We report elastic constant C11, volume per atom, elastic constant C44 and Young's modulus of 17 crystals of space group P6_3/mmc, all computed with PET-OMAD-S using UPET 0.3.1.

| crystal | C11 (GPa) | volume per atom (Å³) | C44 (GPa) | Young's modulus (GPa) |
|---|---|---|---|---|
| Na3Sb | 41.81 | 28.91 | 8.9 | 31.44 |
| LiMgSn | 65.99 | 21.57 | 15.3 | 42.70 |
| InSiB | 194.19 | 17.07 | 2.2 | 47.78 |
| BaAgBi | 87.31 | 32.08 | 20.2 | 55.99 |
| Pt2Sb3 | 152.43 | 22.32 | 16.9 | 61.48 |
| BaAgSb | 96.48 | 30.45 | 24.2 | 65.29 |
| Li3As | 88.12 | 15.74 | 20.0 | 69.79 |
| BaAgAs | 108.43 | 26.90 | 26.6 | 73.29 |
| SrCuP | 157.69 | 20.07 | 41.9 | 116.79 |
| YCuO2 | 195.51 | 15.05 | 37.3 | 143.63 |
| Ti3Ga | 202.64 | 15.72 | 73.4 | 150.91 |
| AlAgO2 | 295.69 | 10.97 | 20.0 | 167.83 |
| Nb2BAs | 283.35 | 14.61 | 166.6 | 279.56 |
| OsB2 | 434.56 | 8.94 | 195.3 | 431.29 |
| TiMoN2 | 533.97 | 9.60 | 199.2 | 485.23 |
| NbMoN2 | 547.19 | 10.19 | 232.4 | 518.91 |
| WN2 | 559.26 | 9.42 | 220.8 | 540.05 |

A higher elastic constant C11 tends to go with a higher Young's modulus. One departure: InSiB exceeds Li3As in elastic constant C11 (194.19 GPa against 88.12 GPa), while its Young's modulus of 47.78 GPa is lower than the 69.79 GPa of Li3As. Extremes of elastic constant C11: WN2 at 559.26 GPa and Na3Sb at 41.81 GPa. Crystals that contain nitrogen (3 in total) average 546.81 GPa in elastic constant C11, the others 171.73 GPa. The elastic constant C11 drops monotonically down the group (BaAgAs 108.43 GPa, BaAgSb 96.48 GPa, BaAgBi 87.31 GPa).